Computed Poisson's ratio, band gap and lattice parameter a for crystals with the cubic perovskite structure that contain fluorine

For 6 crystals with the cubic perovskite structure that contain fluorine, we calculated the Poisson's ratio, band gap and lattice parameter a with PBEsol, using SIESTA. The results are collected in the table below.

```
crystal,Poisson's ratio,band gap (eV),a (Å)
KMgF3,0.23,6.94,4.01
KZnF3,0.29,4.11,4.06
CsCdF3,0.33,3.27,4.46
KCdF3,0.33,3.05,4.39
KMnF3,0.32,2.49,4.16
NaAgF3,0.40,0.00,4.29
```

On the whole, the Poisson's ratio rises with the lattice parameter a. One departure concerns CsCdF3 and NaAgF3. With 4.46 Å, CsCdF3 has a larger lattice parameter a than NaAgF3 with 4.29 Å, but its Poisson's ratio is lower: 0.33 compared with 0.40. Band gaps calculated with PBEsol are usually smaller than measured ones.